For 15 crystals that contain magnesium, we collect here the mean nearest-neighbour distance, formation energy and minimum direct gap as obtained from vdW-DF-cx calculations carried out in SIESTA. The mean atomic mass is not a result of the calculations but follows directly from the chemical formula.

| crystal | structure | mean atomic mass (u) | mean nearest-neighbour distance (Å) | formation energy (eV/atom) | minimum direct gap (eV) |
|---|---|---|---|---|---|
| Mg5SeS4 | R3m | 32.9 | 2.488 | -1.5455 | 2.8 |
| Mg2Cd3Te4Se | R3m | 97.5 | 2.741 | -0.5462 | 0.7 |
| MgCdSe2 | R-3m | 73.7 | 2.785 | -0.9350 | 0.9 |
| MgHg4Te5 | Imm2 | 146.5 | 2.803 | -0.2534 | 0.2 |
| MgSnO2 | P2_1/m | 43.8 | 2.067 | -1.9178 | 2.4 |
| Mg5Zn2Se7 | Immm | 57.5 | 2.724 | -1.1091 | 0.8 |
| MgSe | zinc blende | 51.6 | 2.601 | -1.2949 | 2.7 |
| MgBe2As2 | P-3m1 | 38.4 | 2.398 | -0.3339 | 2.6 |
| MgZnSe2 | R-3m | 61.9 | 2.700 | -0.9045 | 0.9 |
| Mg2Si | antifluorite | 25.6 | 2.767 | -0.1641 | 2.0 |
| LaMgTlMoO6 | F-43m | 56.0 | 2.114 | -2.5944 | 1.6 |
| Ca2MgSe3 | Cc | 56.9 | 2.683 | -1.6533 | 3.2 |
| Mg4CdHgAs4 | Pm | 71.0 | 2.727 | -0.4405 | 0.2 |
| Mg6Se5S | P3m1 | 47.7 | 2.567 | -1.3517 | 2.7 |
| BaMgAsF | P4/nmm | 63.9 | 2.681 | -2.2550 | 1.7 |

The minimum direct gap and the mean atomic mass broadly move in opposite directions: where the minimum direct gap is larger, the mean atomic mass is usually lower. Among the departures from this tendency is Ca2MgSe3. Its minimum direct gap of 3.2 eV exceeds the 2.0 eV of Mg2Si, whereas its mean atomic mass (56.9 u) is higher than the 25.6 u found for Mg2Si.